Calculations with PBEsol, performed in VASP, provide the Young's modulus, bulk modulus and volume per atom of 11 crystals of space group Pm that contain oxygen, which are shown in the table.

| crystal | Young's modulus (GPa) | bulk modulus (GPa) | volume per atom (Å³) |
|---|---|---|---|
| K2IClO6 | 26 | 19 | 18.23 |
| Li4H8Br3ClO4 | 40 | 28 | 11.86 |
| Mg2ZnCdS3O | 58 | 73 | 19.53 |
| Al2Cu2S3O | 97 | 91 | 14.91 |
| Mg2ZnCdSO3 | 76 | 99 | 14.83 |
| Mg2ZnCdO4 | 96 | 121 | 12.88 |
| Al2Cu2SO3 | 113 | 138 | 11.13 |
| ZrHfGeSnO8 | 262 | 214 | 11.68 |
| ZrSiGeSnO8 | 287 | 223 | 10.53 |
| HfSiGeSnO8 | 303 | 231 | 10.42 |
| Si2GeSnO8 | 359 | 246 | 9.28 |

As a rule, though not without exceptions, the crystals whose volume per atom is larger are those whose bulk modulus is lower. A case that does not fit is that of Al2Cu2S3O and Li4H8Br3ClO4. The volume per atom is 14.91 Å³ for Al2Cu2S3O and 11.86 Å³ for Li4H8Br3ClO4, and the bulk modulus is 91 GPa and 28 GPa, so the crystal with the larger volume per atom here has the higher bulk modulus. The crystals Li4H8Br3ClO4 and ZrHfGeSnO8 have nearly the same volume per atom (11.86 Å³ and 11.68 Å³), but clearly different values of bulk modulus (28 GPa and 214 GPa). Averaged over the 3 crystals that contain silicon, the volume per atom is 10.08 Å³. For the remaining crystals the mean is 14.38 Å³.